Calculated lattice parameter a, longitudinal speed of sound, shear modulus and transverse speed of sound for crystals of the Cu3Au type

The table lists the lattice parameter a, longitudinal speed of sound, shear modulus and transverse speed of sound of 8 crystals of the Cu3Au type, all calculated with MACE-MPA-0 in MACE.

```
crystal   a (Å)  longitudinal speed of sound (km/s)  shear modulus (GPa)  transverse speed of sound (km/s)
CaPb3    4.9509                                 2.5                   15                              1.28
TiPd3    3.9258                                 5.7                   96                              3.09
NbRh3    3.9110                                 6.3                  137                              3.50
TaRh3    3.9031                                 6.0                  151                              3.32
VRh3     3.8195                                 6.5                  147                              3.70
TaCo3    3.6537                                 5.7                  117                              3.09
Ni3Cu    3.5504                                 5.7                   81                              3.03
FeNi3    3.5474                                 6.4                  103                              3.46
```

No crystal in the table exceeds the shear modulus of TaRh3, and none falls below that of CaPb3. Crystals with a higher transverse speed of sound mostly have a higher shear modulus as well. Compare NbRh3 and TaRh3: the transverse speed of sound is 3.50 km/s for NbRh3 and 3.32 km/s for TaRh3, while the shear modulus is 137 GPa and 151 GPa. Against the tendency, the shear modulus of NbRh3 is lower.